# Gallium-doped crystals and their calculated substitution energy and change in volume per atom

Each row is one of 10 gallium-doped crystals, and the columns give the substitution energy and change in volume per atom. The numbers are calculated, using r2SCAN as implemented in VASP.

```
crystal	crystal structure	defect	substitution energy (eV)	change in volume (%)
CdSnAs2	I-42d	Ga-doped, cell of 32 atoms	0.1	-1.663
IrO2	rutile	Ga-doped, cell of 24 atoms	-2.7	-0.816
Cr2AlC	P6_3/mmc	Ga-doped, cell of 32 atoms	0.2	-0.042
InAuSb2	P3m1	Ga-doped, cell of 36 atoms	-0.7	0.344
AuSb2	Pa-3	Ga-doped, cell of 24 atoms	0.4	0.409
AlN	wurtzite	Ga-doped, cell of 48 atoms	2.1	0.422
RuSi	P2_13	Ga-doped, cell of 32 atoms	0.7	0.474
Mg2Zn4Se3S3	P3m1	Ga-doped, cell of 36 atoms	1.5	1.166
MgO	rock salt	Ga-doped, cell of 32 atoms	5.2	2.163
Si3N4	P6_3/m	Ga-doped, cell of 28 atoms	3.8	2.341
```

- The change in volume per atom is largest for Ga-doped Si3N4 (2.341 %) and smallest for Ga-doped CdSnAs2 (−1.663 %).
- The change in volume per atom and the substitution energy mostly go up together here. Where the change in volume per atom is larger, the substitution energy is usually higher too.
- Not every pair fits. For Ga-doped IrO2 the change in volume per atom is −0.816 % and for Ga-doped CdSnAs2 it is −1.663 %, so Ga-doped IrO2 is ahead there. Its substitution energy, however, is lower: −2.7 eV for Ga-doped IrO2, 0.1 eV for Ga-doped CdSnAs2.

Each defect is neutral, and its energy is given for atoms exchanged with the pure elements.